### Crystals of space group Pmm2, computed mean nearest-neighbour distance and density

The table below lists the mean nearest-neighbour distance and density of 8 crystals of space group Pmm2, calculated with r2SCAN in GPAW. The mean atomic mass is derived from the formula alone and does not come from the calculations.

<table>
<tr><th>crystal</th><th>mean nearest-neighbour distance (Å)</th><th>density (g/cm³)</th><th>mean atomic mass (u)</th></tr>
<tr><td>ZnGeCS</td><td>2.068</td><td>4.857</td><td>45.5</td></tr>
<tr><td>TiTaSn2O6</td><td>1.984</td><td>7.113</td><td>56.2</td></tr>
<tr><td>ZrHfTi2Si4</td><td>2.614</td><td>6.022</td><td>59.7</td></tr>
<tr><td>Ti2NbWSi4</td><td>2.599</td><td>6.708</td><td>60.6</td></tr>
<tr><td>AlGaSbAs</td><td>2.529</td><td>4.705</td><td>73.3</td></tr>
<tr><td>Si3GeSn4</td><td>2.570</td><td>4.784</td><td>79.0</td></tr>
<tr><td>InTlAsP</td><td>2.603</td><td>6.314</td><td>106.3</td></tr>
<tr><td>SnPb3Se4</td><td>2.930</td><td>7.539</td><td>132.0</td></tr>
</table>

The largest mean nearest-neighbour distance in the table belongs to SnPb3Se4, at 2.930 Å. The smallest belongs to TiTaSn2O6, at 1.984 Å. There is a general tendency for the mean nearest-neighbour distance to be larger in crystals whose mean atomic mass is higher. Comparing Si3GeSn4 with ZrHfTi2Si4 gives a counterexample. The mean atomic mass is higher for Si3GeSn4 (79.0 u against 59.7 u), while the mean nearest-neighbour distance is smaller (2.570 Å against 2.614 Å).